**Table: elastic constant C33 and mean nearest-neighbour distance for crystals that contain lanthanum**

For 15 crystals that contain lanthanum, the elastic constant C33 and mean nearest-neighbour distance were computed with PET-OMAD-S in UPET. The table shows them.

| crystal | C33 (GPa) | mean nearest-neighbour distance (Å) |
|---|---|---|
| La8Se (P-62m) | 41 | 3.2126 |
| RbLaAsCl (R3m) | 50 | 3.0669 |
| KLaSn2Te6 (P4/mmm) | 57 | 3.1218 |
| La2CdPtGe2 (P-6m2) | 71 | 2.7662 |
| CaLaBi (I4/mmm) | 79 | 3.2980 |
| LaScPb (I4/mmm) | 92 | 3.1675 |
| NaLiLa2Se4 (P4/mmm) | 128 | 2.9319 |
| La3Te2S (I4/mmm) | 137 | 2.9654 |
| LaCu5 (P6/mmm) | 158 | 2.5760 |
| LaAg3Si2 (P6/mmm) | 158 | 2.7255 |
| La3TeS2 (I4/mmm) | 167 | 2.9154 |
| LaH2Cl (P6/mmm) | 171 | 2.4627 |
| LaYRu6B4 (P6/mmm) | 352 | 2.3093 |
| LaRu3B2 (P6/mmm) | 372 | 2.3233 |
| LaGa2N3 (P-3m1) | 503 | 2.2305 |

Crystals with a higher elastic constant C33 mostly have a smaller mean nearest-neighbour distance, though not without exceptions. Not every pair follows the tendency. CaLaBi has a higher elastic constant C33 than RbLaAsCl (79 GPa against 50 GPa), yet its mean nearest-neighbour distance of 3.2980 Å is larger than the 3.0669 Å of RbLaAsCl. The elastic constant C33 ranges from 41 GPa for La8Se to 503 GPa for LaGa2N3.